Crystals that contain gallium, calculated density, Poisson's ratio and bulk modulus

Given below: density, Poisson's ratio and bulk modulus of 8 crystals that contain gallium. All values were calculated with PET-OMat-S+D3(BJ), using UPET 0.3.1.

```
crystal               density (g/cm³)  Poisson's ratio  bulk modulus (GPa)
AlGaInN3 (Cm)                    5.66           0.2726                 163
ScAlGa2In2N6 (P1)                5.58           0.2976                 154
Ga4In4Sb4As3P (P3m1)             5.43           0.2854                  52
AlGa3Cd2Se8 (C2)                 5.08           0.2721                  38
Ga2AsP (Pmn2_1)                  4.74           0.2492                  74
Ga3InP4 (P-4m2)                  4.33           0.2664                  76
AlGa4In2P7 (Imm2)                4.13           0.2686                  77
Al2Ga4Se3S3 (Cm)                 4.01           0.2490                  32
```

ScAlGa2In2N6 has the highest Poisson's ratio in the table, 0.2976, and Al2Ga4Se3S3 the lowest, 0.2490. Crystals with a higher density mostly have a higher Poisson's ratio as well. This does not hold for Ga2AsP and AlGa4In2P7. The density of Ga2AsP, 4.74 g/cm³, exceeds the 4.13 g/cm³ of AlGa4In2P7, but the Poisson's ratio of Ga2AsP is lower: 0.2492 against 0.2686. Mean Poisson's ratio: 0.2781 for the 5 crystals that contain indium, 0.2568 for the rest.